Results for point defects in crystals that contain arsenic: substitution energy, change in volume per atom and distance to the site's neighbours

For 13 point defects in crystals that contain arsenic, the substitution energy, change in volume per atom and distance to the site's neighbours were calculated with PET-OMat-S using UPET 0.3.1. The results are tabulated below.

```
crystal        crystal structure                                                               defect  substitution energy (eV)  change in volume (%)  mean distance to neighbours (Å)
Al3As2P                       Cm                                           Mg-doped, cell of 36 atoms                     0.527                  1.14                            2.559
Ga5As4P                       Cm                                           Se-doped, cell of 50 atoms                    −0.226                  0.43                            2.592
Ga2In3AsP4                   R3m                                           Te-doped, cell of 30 atoms                     0.084                  2.92                            2.826
Al5GaAs3P3                  P3m1                                           Pb-doped, cell of 48 atoms                     1.994                  1.44                            2.679
Al2AsP                       R3m  S-doped, +1.5% biaxial strain in the (0001) plane, cell of 28 atoms                    −0.466                 −0.46                            2.465
InAs                   rock salt                                           Te-doped, cell of 32 atoms                    −0.341                  1.60                            3.013
In4SbAsP2                     Cm                                           Te-doped, cell of 32 atoms                    −0.535                  0.45                            2.918
BaSrPt2As2                 P-3m1                                           Lu-doped, cell of 24 atoms                     0.335                 −3.59                            3.326
GaInAsP                     P3m1                                           Zn-doped, cell of 32 atoms                     0.009                 −2.03                            2.436
AlGa2As3                    Imm2                                           Fe-doped, cell of 30 atoms                     1.808                 −0.54                            2.419
Ga5InAs4P2                  P3m1                                           Ge-doped, cell of 36 atoms                     0.986                  0.62                            2.505
Al4In4Sb3AsP4                R3m                                           Pb-doped, cell of 32 atoms                     1.129                  1.12                            2.768
Ga3In3As5P                    R3                                           Pb-doped, cell of 48 atoms                     0.987                  0.69                            2.722
```

The substitution energy was highest for Pb-doped Al5GaAs3P3 (1.994 eV) and lowest for Te-doped In4SbAsP2 (−0.535 eV). No clear tendency linked the distance to the site's neighbours to the substitution energy among these crystals. The defect energies were calculated for neutral defects, with atoms exchanged with the pure elements.